For 9 films that contain zinc, the minimum direct gap, surface energy and electron affinity were calculated with r2SCAN in VASP and collected in the table below.

```
crystal,crystal structure,film,minimum direct gap (eV),surface energy (J/m²),electron affinity (eV)
Zn2AgBO4(100),I-42m,11.8 Å,1.051,1.524,5.6
MgZn3Cd2O6(10-10),P31m,5.1 Å,1.784,1.028,4.0
CdZnS2(110),I-42d,4.0 Å,2.825,0.415,3.5
Zn2CdSeS2(100),I-4m2,4.0 Å,2.657,0.380,3.4
ZnCdSeS(11-20),R3m,6.0 Å,2.242,0.358,3.8
ZnTe(110),zinc blende,12.8 Å,2.149,0.323,3.3
MgZn2Te3(11-20),P3m1,8.7 Å,2.528,0.318,3.1
ZnCd4Te4Se(11-20),R3m,6.7 Å,1.881,0.293,3.7
ZnHg2Te3(010),Imm2,20.6 Å,0.665,0.159,4.5
```

The minimum direct gap was largest for CdZnS2(110) and smallest for ZnHg2Te3(010), with values of 2.825 eV and 0.665 eV. Where the minimum direct gap was larger, the electron affinity was mostly smaller. An example that did not follow was CdZnS2(110) against ZnTe(110). The minimum direct gap was 2.825 eV for CdZnS2(110) and 2.149 eV for ZnTe(110), yet the electron affinity of CdZnS2(110) (3.5 eV) was larger than that of ZnTe(110) (3.3 eV). The mean minimum direct gap was 2.575 eV for the 3 crystals that contain sulfur and 1.676 eV for the rest.